Crystals that contain mercury: calculated elastic constant C11, elastic constant C12 and Young's modulus

Here I report calculated elastic constant C11, elastic constant C12 and Young's modulus for 13 crystals that contain mercury. All values come from Stillinger-Weber calculations carried out in LAMMPS 22 Jul 2025.

| crystal | C11 (GPa) | C12 (GPa) | Young's modulus (GPa) |
|---|---|---|---|
| Zn4Hg2Te3Se3 (P3m1) | 90.61 | 46 | 59 |
| Hg5Te4Se (I-4m2) | 65.96 | 29 | 41 |
| Cd3HgSe2S2 (P3m1) | 103.45 | 39 | 81 |
| Zn2Hg2TeSe2S (P3m1) | 102.14 | 53 | 65 |
| Cd2HgSe3 (P3m1) | 91.36 | 35 | 68 |
| Hg5TeS4 (I-4m2) | 86.79 | 43 | 54 |
| CdHg3Te4 (P-43m) | 58.21 | 34 | 42 |
| Zn5HgTe5S (P3m1) | 86.22 | 46 | 56 |
| ZnHg6Te6Se (R3m) | 69.70 | 36 | 43 |
| Cd5Hg3SeS7 (P3m1) | 109.02 | 41 | 84 |
| Zn3HgSe4 (P-4m2) | 100.97 | 38 | 65 |
| Hg8Te4Se3S (P3m1) | 69.24 | 38 | 44 |
| Zn3Hg3TeSe2S3 (P31m) | 109.84 | 52 | 73 |

- I observe a tendency for the Young's modulus to increase along with the elastic constant C11, with some exceptions.
- An exception: Zn2Hg2TeSe2S has a higher elastic constant C11 than Cd2HgSe3 (102.14 GPa against 91.36 GPa), yet its Young's modulus of 65 GPa is lower than the 68 GPa of Cd2HgSe3.
- At the upper end of the Young's modulus values lies Cd5Hg3SeS7 with 84 GPa. At the lower end lies Hg5Te4Se with 41 GPa.